**Table of density, volume per atom and elastic constant C33 for crystals that contain oxygen**

Calculations with PBEsol in VASP 6.6.1 gave the density, volume per atom and elastic constant C33 of 11 crystals that contain oxygen, which the table reports. The mean atomic mass is taken from the formula, not calculated.

| crystal | structure | density (g/cm³) | mean atomic mass (u) | volume per atom (Å³) | C33 (GPa) |
|---|---|---|---|---|---|
| TiO2 | P3_121 | 2.244 | 27 | 19.695 | 55.0 |
| LiAlO2 | P4/mmm | 3.641 | 16 | 7.516 | 628.5 |
| Mg2ZnCdO4 | P3m1 | 4.673 | 36 | 12.900 | 188.0 |
| SnSiO4 | I4_1/a | 5.966 | 35 | 9.778 | 220.1 |
| AlInCdO4 | R3m | 6.148 | 45 | 12.278 | 291.0 |
| ScIn3O6 | R3 | 6.449 | 49 | 12.498 | 219.2 |
| NiO | P4_2/mmc | 6.460 | 37 | 9.600 | 462.0 |
| CoCuO2 | R-3m | 6.638 | 39 | 9.661 | 543.3 |
| Ta2ZnO6 | P4_2/mnm | 8.414 | 58 | 11.475 | 380.3 |
| HgPbO2 | R-3m | 8.933 | 110 | 20.438 | 191.6 |
| BaHf2PbO6 | P4/mmm | 9.392 | 80 | 14.100 | 353.2 |

Crystals with a larger volume per atom tend to have a lower elastic constant C33. The tendency does not hold for BaHf2PbO6 compared with SnSiO4. Although the volume per atom of BaHf2PbO6 is larger, at 14.100 Å³ against 9.778 Å³, its elastic constant C33 of 353.2 GPa is higher than the 220.1 GPa of SnSiO4. A similar volume per atom does not imply a similar elastic constant C33: SnSiO4 has 9.778 Å³ and 220.1 GPa, NiO has 9.600 Å³ and 462.0 GPa.